Calculated values of change in volume per atom, distance to the site's neighbours and gap between filled and empty levels for 17 cobalt-doped crystals that contain oxygen are given below. All runs used PBEsol in VASP 6.6.1.

\begin{tabular}{lrrrrr}
\hline
crystal & crystal structure & defect & change in volume (\%) & mean distance to neighbours (Å) & gap between filled and empty levels (eV) \\
\hline
Ti2GaCuO6 & R3 & Co-doped, cell of 40 atoms & -0.423 & 2.068 & 0.34 \\
CrInO3 & R3c & Co-doped, cell of 40 atoms & -0.986 & 1.960 & 0.45 \\
FePO4 & P2\_1/c & Co-doped, cell of 24 atoms & 0.013 & 1.935 & 0.08 \\
NaCuO & I4/mmm & Co-doped, cell of 36 atoms & -0.149 & 1.768 & 0.62 \\
CsCuO & Cmcm & Co-doped, cell of 36 atoms & -0.181 & 1.759 & 0.61 \\
Sc2FeBiO6 & R3 & Co-doped, cell of 40 atoms & -0.279 & 2.050 & 0.03 \\
TiMnNi2O6 & R3 & Co-doped, cell of 40 atoms & 0.214 & 2.020 & 0.02 \\
MnNiO3 & R-3 & Co-doped, cell of 40 atoms & 0.168 & 2.005 & 0.08 \\
ScAl3O6 & R3 & Co-doped, cell of 40 atoms & -1.716 & 1.956 & 1.59 \\
BiFeO3 & R3c & Co-doped, cell of 30 atoms & -0.921 & 2.016 & 0.00 \\
LiNbO3 & C2/m & Co-doped, cell of 30 atoms & -3.560 & 2.124 & 0.38 \\
ScAl2InO6 & R3 & Co-doped, cell of 40 atoms & -0.281 & 1.929 & 1.60 \\
MgMn2O4 & Fddd & Co-doped, cell of 28 atoms & -1.929 & 1.901 & 0.00 \\
Li2TaNbO6 & R3 & Co-doped, cell of 40 atoms & -0.228 & 2.118 & 0.65 \\
CuCrO2 & C2/m & Co-doped, cell of 32 atoms & -0.986 & 1.918 & 0.90 \\
BaNiO3 & P6\_3mc & Co-doped, cell of 30 atoms & -0.373 & 1.869 & 0.00 \\
BaSrNiMoO6 & F-43m & Co-doped, cell of 40 atoms & 0.156 & 2.029 & 0.00 \\
\hline
\end{tabular}

No clear tendency linked the change in volume per atom to the gap between filled and empty levels among these crystals. For the 3 crystals that contain scandium, the mean gap between filled and empty levels came to 1.07 eV. For the remaining crystals it came to 0.29 eV.